**Crystals that contain oxygen: minimum direct gap and mean nearest-neighbour distance**

For 9 crystals that contain oxygen, the table lists minimum direct gap and mean nearest-neighbour distance as calculated at the PBE level in SIESTA 5.4.2.

```
crystal,minimum direct gap (eV),mean nearest-neighbour distance (Å)
Al2O3 (C2/c),4.519,1.805
SiGeO4 (P6_3),4.044,1.661
ScTaO4 (P2/c),3.981,1.966
ScInSi2O7 (C2),3.408,1.737
TiZnO3 (R3c),3.010,1.902
KNbO3 (Amm2),2.893,2.087
ZrTiGe2O6 (Fm-3m),1.607,2.130
HfWO5 (I4mm),1.471,1.875
K2PdO2 (Immm),1.270,2.304
```

- Crystals with a larger mean nearest-neighbour distance mostly have a smaller minimum direct gap.
- ScTaO4 goes against this. Its mean nearest-neighbour distance is larger than that of HfWO5 (1.966 Å against 1.875 Å), yet its minimum direct gap is larger (3.981 eV against 1.471 eV).
- The mean nearest-neighbour distance is largest for K2PdO2 and smallest for SiGeO4.